Calculated change in volume per atom and distance to the site's neighbours for point defects in crystals that contain antimony

Below you'll find change in volume per atom and distance to the site's neighbours for 15 point defects in crystals that contain antimony. These are calculated values (PBE+D3(BJ), run in VASP).

| crystal | crystal structure | defect | change in volume (%) | mean distance to neighbours (Å) |
|---|---|---|---|---|
| BiSb3Te3Se3 | R3m | Br-doped, cell of 30 atoms | 1.3 | 3.139 |
| Sb4Te3S3 | Cm | Br-doped, cell of 30 atoms | 0.9 | 3.042 |
| Sb4Te5Se | P2/m | Cl-doped, cell of 40 atoms | 0.7 | 3.136 |
| Sb4S4I3Br | Pm | Cl-doped, cell of 24 atoms | 0.6 | 2.855 |
| Sb2TeSe2 | R-3m | Pb-doped, cell of 35 atoms | 0.4 | 3.102 |
| BiSb3Te4Se2 | Cm | Pb-doped, cell of 30 atoms | 0.3 | 3.158 |
| BiSb3Te2Se4 | Pm | Pb-doped, cell of 30 atoms | -0.2 | 2.944 |
| InSb3Te4Se2 | P1 | S-doped, cell of 30 atoms | -0.4 | 2.665 |
| BiSbSe2I2 | Pmn2_1 | P-doped, cell of 24 atoms | -0.7 | 2.660 |
| AlIn2SbAs2 | P3m1 | 25% Cd | -1.2 | 2.664 |
| BiSbTe3 | R-3m | P-doped, cell of 30 atoms | -2.4 | 2.660 |
| ScSbTe2Se | R3m | 25% P | -3.0 | 2.569 |
| BiSbTeSe2 | P2/m | 25% P | -4.6 | 2.706 |
| Sb2Te3 | R-3m | 16.7% As | -6.7 | 2.909 |
| BiSbTe2Se | Pm | 25% P | -7.0 | 2.715 |

Broadly, the crystals with a larger distance to the site's neighbours are the ones with a larger change in volume per atom, though there are exceptions. A case that breaks the pattern is Sb2Te3 with 16.7% As. Its distance to the site's neighbours is larger than that of P-doped BiSbSe2I2 (2.909 Å vs. 2.660 Å), and still its change in volume per atom is smaller, -6.7 % against -0.7 % for P-doped BiSbSe2I2. Of all the crystals listed, Pb-doped BiSb3Te4Se2 has the largest distance to the site's neighbours and ScSbTe2Se with 25% P the smallest distance to the site's neighbours: 3.158 Å and 2.569 Å, respectively.